### Table of work function, surface energy and mean nearest-neighbour distance for films with (10-11) faces

The table holds the work function, surface energy and mean nearest-neighbour distance of 10 films with (10-11) faces. All values are my own calculations with PBE, run in VASP.

```
crystal          crystal structure    film  work function (eV)  surface energy (J/m²)  mean nearest-neighbour distance (Å)
Te(10-11)                   P3_121   5.3 Å                 5.0                    0.4                               2.7264
AgAu4(10-11)                  R-3m  10.1 Å                 5.0                    0.8                               2.8545
GeSb2Te4(10-11)               R-3m   3.7 Å                 4.9                    0.3                               2.9171
RhRu2(10-11)             CdI2 type  11.0 Å                 4.6                    2.8                               2.6061
Sb(10-11)                     R-3m   7.2 Å                 4.5                    0.2                               2.9710
AlAg(10-11)                   R-3m   5.1 Å                 4.3                    0.8                               2.6752
AlCu(10-11)                   R-3m   9.6 Å                 4.2                    0.9                               2.4885
Al4Co(10-11)                  R-3m   9.8 Å                 4.1                    1.1                               2.5232
Sn4P3(10-11)                  R-3m   3.5 Å                 4.1                    0.4                               2.6754
NaIn2(10-11)                P6/mmm   5.5 Å                 3.3                    0.3                               3.1294
```

Knowing the mean nearest-neighbour distance of a crystal in this table tells me little about its work function.